**Minimum direct gaps in crystals of space group Fm-3m that contain oxygen**

For this comparison I took 12 crystals of space group Fm-3m that contain oxygen and calculated their minimum direct gaps with WC, using FLEUR MaX-R8.1. The geometries were relaxed beforehand, using PBEsol. I include the mean atomic mass for reference. It depends only on the formula.

```
crystal	mean atomic mass (u)	minimum direct gap (eV)
Ti2GeSnO6	38.3	1.320
ZrTiPb2O6	64.9	2.431
Ba2ZrTiO6	51.0	2.363
Sr2VGaO6	39.2	1.542
Sr2TaGaO6	52.2	3.992
Sr2GaSbO6	46.3	1.048
Sr2ZrHfO6	54.1	3.505
K2NbVO6	31.8	0.569
Ba2CaMoO6	50.7	2.189
Sr2NbGaO6	43.4	3.392
LaAl2BiO6	49.8	2.174
Ba2CdWO6	66.7	3.298
```

Crystals with a larger minimum direct gap mostly turn out to have a higher mean atomic mass as well. The tendency does not hold for Sr2TaGaO6 compared with Ba2CdWO6. Although the minimum direct gap of Sr2TaGaO6 is larger (3.992 eV against 3.298 eV), its mean atomic mass, 52.2 u, is lower than the 66.7 u of Ba2CdWO6. A second exception involves Sr2NbGaO6 and Ba2ZrTiO6: Sr2NbGaO6 has the larger minimum direct gap (3.392 eV against 2.363 eV), yet its mean atomic mass of 43.4 u is lower than the 51.0 u of Ba2ZrTiO6. The minimum direct gaps range from 0.569 eV for K2NbVO6 up to 3.992 eV for Sr2TaGaO6. Consider Sr2VGaO6 1.542 eV, Sr2NbGaO6 3.392 eV, Sr2TaGaO6 3.992 eV. Each step swaps one element for the next one down its group, and each step brings a rise in minimum direct gap.